## Worked example: density of states near the Fermi level and maximum atomic spin moment of crystals of space group Pmm2 that contain nickel

This exercise uses 7 crystals of space group Pmm2 that contain nickel. Their density of states near the Fermi level and maximum atomic spin moment come from calculations with r2SCAN in the unnamed plane-wave code. The crystal structures were relaxed beforehand with PBEsol.

```
crystal     DOS within 0.2 eV of the Fermi level (states/eV per atom)  max. spin moment of an atom (μB)
MnNi6Pt                                                         1.078                               3.6
MnFeCo2Ni4                                                      0.606                               3.4
FeNi6Pt                                                         1.085                               3.2
CoNiPd2                                                         0.784                               2.2
CoNi6Pt                                                         1.284                               2.1
Ni6PtRu                                                         1.179                               1.5
Ni6PdPt                                                         1.352                               0.9
```

The maximum atomic spin moment ranges from 0.9 μB for Ni6PdPt to 3.6 μB for MnNi6Pt. Sort the crystals by maximum atomic spin moment. The density of states near the Fermi level then mostly falls. So a larger maximum atomic spin moment tends to mean a lower density of states near the Fermi level. Compare MnNi6Pt and MnFeCo2Ni4. The maximum atomic spin moment is larger for MnNi6Pt, 3.6 μB against 3.4 μB. Still, the density of states near the Fermi level of MnNi6Pt is higher, 1.078 states/eV per atom against 0.606 states/eV per atom.